## Calculated minimum direct gaps of crystals of space group R3m that contain phosphorus

We calculated the minimum direct gaps for 10 crystals of space group R3m that contain phosphorus using PBE+D3(BJ) in Quantum ESPRESSO 7.5, and the results are gathered in the table. The geometries used here come from an earlier relaxation with PBE, not with the method that produced the tabulated values. The mean atomic mass column is derived from the formula and is not a computed property.

| crystal | minimum direct gap (eV) | mean atomic mass (u) |
|---|---|---|
| GaInAsP | 0.2 | 72.61 |
| InBSbP | 0.5 | 69.59 |
| Ga2AsP | 0.7 | 61.34 |
| Al4In3As3P4 | 0.8 | 57.22 |
| Al3Ga2As3P2 | 1.0 | 50.71 |
| GaBP2 | 1.2 | 35.62 |
| AlBP2 | 1.4 | 24.93 |
| GaAlP2 | 1.7 | 39.66 |
| Al5As3P2 | 2.0 | 42.16 |
| Al4AsP3 | 2.2 | 34.47 |

The minimum direct gap spans a range from 0.2 eV for GaInAsP up to 2.2 eV for Al4AsP3, which mark the smallest and largest values in the set. There is a general tendency for a higher mean atomic mass to go with a smaller minimum direct gap. Do not expect it to hold for every pair. Al5As3P2 runs against this trend. Its mean atomic mass is higher than that of GaBP2 (42.16 u against 35.62 u), yet its minimum direct gap is larger (2.0 eV against 1.2 eV).